Listed: 9 films that contain oxygen, with their ionisation energy and mean nearest-neighbour distance from PBEsol calculations in VASP.

```
crystal           crystal structure    film  ionisation energy (eV)  mean nearest-neighbour distance (Å)
TiSiO4(110)                    Imm2  14.6 Å                    6.29                               1.6583
SiGeO4(001)                  P2_1/c   9.3 Å                    7.18                               1.7317
AlCoO3(0001)                    R-3  17.1 Å                    5.90                               1.8383
MgCu2O3(100)                   Pmmn   4.0 Å                    5.29                               1.8588
AlGaCu2O4(10-10)              P-3m1  12.6 Å                    5.03                               1.8653
MgO(11-20)                 wurtzite   9.9 Å                    5.70                               1.9391
Li2NbBiO6(11-20)                R-3   5.2 Å                    6.76                               1.9402
MgZnO2(11-20)                 P-6m2   5.2 Å                    4.90                               1.9630
Y2O3(001)                   P-42_1c   5.9 Å                    4.12                               2.0589
```

Of all entries, SiGeO4(001) has the highest ionisation energy and Y2O3(001) the lowest: 7.18 eV and 4.12 eV. Ionisation energy and mean nearest-neighbour distance mostly run opposite: a higher ionisation energy usually means a smaller mean nearest-neighbour distance. This does not hold for Li2NbBiO6(11-20) and MgCu2O3(100). The ionisation energy of Li2NbBiO6(11-20), 6.76 eV, exceeds the 5.29 eV of MgCu2O3(100), but the mean nearest-neighbour distance of Li2NbBiO6(11-20) is larger: 1.9402 Å against 1.8588 Å.